Elastic constant C11 and Debye temperature: values for crystals of space group P3m1

Calculations with r2SCAN in GPAW supplied the elastic constant C11 and Debye temperature shown below for 16 crystals of space group P3m1.

| crystal | C11 (GPa) | elastic Debye temperature (K) |
|---|---|---|
| SiC | 512 | 1137.8 |
| Ga3InAsP3 | 144 | 372.8 |
| SrGaGeH | 143 | 360.2 |
| MgZn2S3 | 120 | 357.5 |
| SiSn | 126 | 335.6 |
| BaGaGeH | 122 | 315.9 |
| Ga3SbAs2 | 123 | 310.6 |
| AlInAs2 | 117 | 306.2 |
| Zn3HgSeS3 | 102 | 265.2 |
| In3SbP2 | 101 | 257.1 |
| GeSn | 93 | 255.3 |
| NaLi5Bi2 | 60 | 243.2 |
| Zn2CdSe3 | 94 | 239.2 |
| Sn3TeSeS | 82 | 196.3 |
| MgCdHgSe3 | 76 | 180.4 |
| HgZnTe2 | 66 | 170.9 |

On the whole, the elastic constant C11 is higher where the Debye temperature is higher. The tendency does not hold for MgZn2S3 and Ga3SbAs2. With a Debye temperature of 357.5 K, MgZn2S3 exceeds Ga3SbAs2 (310.6 K), while its elastic constant C11 of 120 GPa is lower than the 123 GPa of Ga3SbAs2. NaLi5Bi2 and Sn3TeSeS also depart from the tendency: NaLi5Bi2 has the higher Debye temperature (243.2 K against 196.3 K), yet its elastic constant C11 of 60 GPa is lower than the 82 GPa of Sn3TeSeS. These calculations say nothing about whether each crystal can be prepared, and some of them exist only on paper.